For 9 films with (110) faces, the table gives the maximum atomic spin moment, density of states near the Fermi level, work function and surface energy as PBEsol calculations in VASP yield them.

```
crystal        crystal structure    film  max. spin moment of an atom (μB)  DOS within 0.2 eV of the Fermi level (states/eV per atom)  work function (eV)  surface energy (J/m²)
FeCoPd(110)                 I4mm   5.8 Å                               3.0                                                       1.09               4.850                   2.22
Ni2Cu3(110)               I4/mmm   5.3 Å                               0.4                                                       1.12               4.945                   2.20
TiNi2W(110)               P4/mmm   7.5 Å                               0.0                                                       1.18               4.187                   2.63
Fe5Co4Ni(110)             P4/mmm   7.9 Å                               2.9                                                       0.74               4.936                   2.49
Fe3Co(110)                P4/mmm   4.0 Å                               2.6                                                       1.01               4.859                   2.72
CoCu2(110)                  C2/m   4.7 Å                               1.9                                                       0.98               4.342                   2.25
MnRh2Sn(110)             Heusler   4.4 Å                               3.8                                                       0.74               4.652                   1.67
FeCo2Si(110)             Heusler   3.9 Å                               2.9                                                       0.81               4.855                   2.30
MnAu4(110)                  I4/m  13.6 Å                               4.0                                                       0.39               4.986                   1.42
```

MnAu4(110) has the largest maximum atomic spin moment in the table, 4.0 μB, and TiNi2W(110) the smallest, 0.0 μB. On the whole, the density of states near the Fermi level falls as the maximum atomic spin moment rises: where the maximum atomic spin moment is larger, the density of states near the Fermi level is mostly lower. One exception involves FeCoPd(110) and CoCu2(110). Although FeCoPd(110) has the larger maximum atomic spin moment, with 3.0 μB against 1.9 μB, its density of states near the Fermi level of 1.09 states/eV per atom is higher than that of CoCu2(110), 0.98 states/eV per atom. Averaged over the 3 crystals that contain nickel, the maximum atomic spin moment comes to 1.1 μB, compared with 3.0 μB for the rest.